**Crystals that contain cobalt and their volume per atom and density**

Listed below are 17 crystals that contain cobalt together with their volume per atom and density. These values were obtained from calculations with r2SCAN performed in VASP.

```
crystal	volume per atom (Å³)	density (g/cm³)
CoHO2 (Cmcm)	7.5	5.077
FeCoNi2 (P4mm)	10.9	8.838
Co4NiCu2Ir (P2/m)	11.6	10.971
CoNi3Si4 (Pm)	11.8	6.111
Ti4Co7Si3Ge3 (R3m)	12.5	7.090
MnFe2CoNi6Pd6 (I4mm)	12.7	9.901
CoNi4Si10 (I4/m)	12.8	4.984
Al4CoNi2 (R-3m)	12.8	5.273
HfCoNiSi2 (C2/m)	13.2	8.884
Al7CoCu4 (Cmm2)	13.8	5.048
HfVCo2 (P4/mmm)	13.9	10.337
Al3Co4SiGe4 (I-42m)	14.3	6.167
AlCoGe (P4/nmm)	14.6	6.029
Hf2CoNi2Si4 (Imm2)	15.3	7.810
KZn9Co2 (P6/mmm)	17.3	5.953
CoAuSn2 (P3m1)	19.4	10.536
CoAg2SiTe4 (I-4)	29.2	5.786
```

The density was highest for Co4NiCu2Ir, at 10.971 g/cm³, and lowest for CoNi4Si10, at 4.984 g/cm³. Within this set of crystals, the density and the volume per atom showed no clear connection. Each density was computed by dividing the mean atomic mass in u by the volume per atom in Å³ and multiplying the result by 1.6605, which gave g/cm³.